## Table of elastic constant C33, minimum optical phonon frequency and bulk modulus for crystals of space group P3m1

Calculated elastic constant C33, minimum optical phonon frequency and bulk modulus of 10 crystals of space group P3m1. Method LDA, program VASP 6.6.1.

| crystal | C33 (GPa) | min. optical phonon at Γ (cm⁻¹) | bulk modulus (GPa) |
|---|---|---|---|
| Mg2AsI | 34 | 41 | 28 |
| TiAsCl | 50 | 157 | 38 |
| AlGaSbP | 147 | 60 | 70 |
| Al2GaSbP2 | 152 | 54 | 73 |
| LaLuO3 | 171 | 104 | 150 |
| GaBSbP | 247 | 76 | 97 |
| Al3NiPd | 293 | 170 | 149 |
| GaInN2 | 332 | 108 | 166 |
| GaAlN2 | 402 | 184 | 207 |
| ZrMoCN | 623 | 161 | 313 |

Minimum optical phonon frequency is highest for GaAlN2 (184 cm⁻¹) and lowest for Mg2AsI (41 cm⁻¹). Minimum optical phonon frequency and elastic constant C33 tend to rise together in this table. Against the trend, TiAsCl has a higher minimum optical phonon frequency than GaBSbP, 157 cm⁻¹ against 76 cm⁻¹, while its elastic constant C33 of 50 GPa is lower than the 247 GPa of GaBSbP. The 3 crystals that contain phosphorus have a mean minimum optical phonon frequency of 63 cm⁻¹, the others 132 cm⁻¹.